Computed mean nearest-neighbour distance and density, crystals of space group Cmmm that contain platinum

Here we list 15 crystals of space group Cmmm that contain platinum together with their mean nearest-neighbour distance and density. The values are results of PBEsol calculations that we run in VASP.

```
crystal	mean nearest-neighbour distance (Å)	density (g/cm³)
PtIr7	2.7004	22.53
LaCuPt4	2.6796	15.46
ScNiPt4	2.5762	15.17
Cu5AgPt2	2.5879	13.04
Fe2NiPt	2.5624	12.42
MnFeNiPt	2.5282	12.28
Ga4Ni3Pt	2.5156	10.72
MgPt3O6	2.0089	10.52
BaPt3O6	2.0572	10.51
SrPt3O6	2.0409	10.39
Fe7Pt	2.4552	10.28
CaPt3O6	2.0271	10.15
ScNi4Pt	2.4351	9.93
PtRhO4	1.9603	9.51
Ni3PtSi4	2.4536	8.49
```

The table places PtIr7 at one end of the mean nearest-neighbour distance range, with 2.7004 Å, and PtRhO4 at the other, with 1.9603 Å. Most crystals that have a larger mean nearest-neighbour distance also show a higher density. Compare Ni3PtSi4 with MgPt3O6: Ni3PtSi4 has the larger mean nearest-neighbour distance, 2.4536 Å against 2.0089 Å, while its density of 8.49 g/cm³ is lower than the 10.52 g/cm³ of MgPt3O6.